### A look at minimum optical phonon frequency, maximum zone-centre phonon frequency without LO shift and band gap in crystals that contain lithium

Calculations with PBEsol, run in VASP 6.6.1, supplied the minimum optical phonon frequency, maximum zone-centre phonon frequency without LO shift and band gap of the 11 crystals that contain lithium collected in the table below.

| crystal | structure | min. optical phonon at Γ (cm⁻¹) | max. phonon at Γ, no LO shift (cm⁻¹) | band gap (eV) |
|---|---|---|---|---|
| Li2CN2 | I4/mmm | 283 | 2062 | 3.635 |
| LiNbO3 | P4mm | 167 | 747 | 1.797 |
| LiAgB2S4 | I-4 | 84 | 670 | 1.882 |
| Li2PdO2 | Immm | 225 | 616 | 1.188 |
| LiTiAlPd | F-43m | 212 | 444 | 0.860 |
| LiZnCu2 | Heusler | 136 | 431 | 0.000 |
| CsLiMoSe4 | F-43m | −40 | 360 | 1.073 |
| LiIn2Rh | Heusler | 142 | 341 | 0.000 |
| LiCdCl3 | cubic perovskite | −182 | 273 | 1.760 |
| LiCoTe2 | R-3m | 108 | 247 | 0.000 |
| LiGa2Sn | Heusler | 95 | 199 | 0.000 |

As a rule, crystals with a higher maximum zone-centre phonon frequency without LO shift here also have a larger band gap, though the pattern is not without exceptions. LiTiAlPd and LiCdCl3 go against the tendency: LiTiAlPd has the higher maximum zone-centre phonon frequency without LO shift of the two (444 cm⁻¹ against 273 cm⁻¹), while its band gap is smaller (0.860 eV against 1.760 eV). Wherever the phonon frequencies in the table drop below zero, the negative value marks an imaginary frequency, so the structure in this form is not a stable one. These calculations say nothing about whether each crystal can be made in practice, and a few of them have so far existed only on paper.